Overview of maximum atomic spin moment and formation energy in crystals that contain hafnium

The table lists the maximum atomic spin moment and formation energy of 14 crystals that contain hafnium, calculated with PBE in VASP.

```
crystal      structure  max. spin moment of an atom (μB)  formation energy (eV/atom)
HfCo2WO8          Amm2                              2.88                      -1.720
HfCr2Ge2          P2/c                              2.16                      -0.208
HfV4Bi9           P4/n                              2.04                       0.230
HfTaFe4          P-3m1                              1.66                      -0.260
HfFeSb          Pmc2_1                              1.24                      -0.332
Hf9Mn3MoP     P6_3/mmc                              1.11                      -0.267
HfVGe2O8          C222                              0.96                      -2.188
Hf2Co3Pt3B2       P4mm                              0.23                      -0.541
Hf3Co2Si3         Cmcm                              0.16                      -0.845
Hf4MnAs         P4/mcc                              0.00                      -0.422
HfNiAu3           Pnma                              0.00                      -0.376
Hf4Ni4Si7       I4/mmm                              0.00                      -0.738
HfVOs4        P6_3/mmc                              0.00                      -0.091
Hf6Ga16Co7       Fm-3m                              0.00                      -0.393
```

The maximum atomic spin moment and the formation energy show no clear relation in this table. The calculations say nothing about whether all of these crystals can be made, and some of them exist only on paper.